This entry records calculated Young's modulus, volume per atom and bulk modulus for 12 crystals of space group C2 that contain nitrogen. All values were obtained with MACE-MPA-0 as implemented in MACE 0.3.16.

| crystal | Young's modulus (GPa) | volume per atom (Å³) | bulk modulus (GPa) |
|---|---|---|---|
| TaNb3N4 | 408 | 11.0 | 352 |
| Zr2Hf4C5N | 488 | 12.6 | 285 |
| ZrHf2CN2 | 437 | 12.0 | 282 |
| YAl4GaN6 | 229 | 9.8 | 208 |
| HfTi5C2N2 | 262 | 12.1 | 204 |
| ZrTi5C2N2 | 249 | 12.2 | 198 |
| Hf3Si3N8 | 151 | 11.8 | 167 |
| Ti2Cr6CN3 | 192 | 10.2 | 164 |
| Ge3Sn3N8 | 149 | 13.5 | 145 |
| Y2Sc2GaInN6 | 176 | 12.8 | 135 |
| Ga5Sb2AsN2 | 66 | 20.0 | 58 |
| Ga5Sb3N2 | 56 | 21.0 | 54 |

A higher Young's modulus generally goes together with a higher bulk modulus in this table. The tendency does not hold for Zr2Hf4C5N and TaNb3N4. Although the Young's modulus of Zr2Hf4C5N is higher (488 GPa, compared with 408 GPa), its bulk modulus of 285 GPa is lower than the 352 GPa of TaNb3N4. Taking the 4 crystals that contain gallium as a group gives a mean bulk modulus of 114 GPa, compared with 225 GPa for the rest of the table.